### Comparison of crystals with the rutile structure by formation energy and lattice parameter c

The 8 crystals with the rutile structure in the table were treated with PBE in VASP 6.6.1, and their formation energy and lattice parameter c are given as calculated.

| crystal | formation energy (eV/atom) | c (Å) |
|---|---|---|
| Hg2B | 0.820 | 3.4026 |
| RuSe2 | −0.136 | 3.8627 |
| Hf2C | −0.666 | 3.3550 |
| PbO2 | −0.833 | 3.4439 |
| RuO2 | −1.060 | 3.1216 |
| Ti2N | −1.332 | 3.0351 |
| WO2 | −1.859 | 2.7109 |
| TaO2 | −2.585 | 2.8843 |

Ordered by formation energy, the crystals fall roughly into the same order of lattice parameter c. One departure from this trend concerns Hg2B and RuSe2. Although the formation energy of Hg2B is higher (0.820 eV/atom versus −0.136 eV/atom), its lattice parameter c is smaller (3.4026 Å versus 3.8627 Å).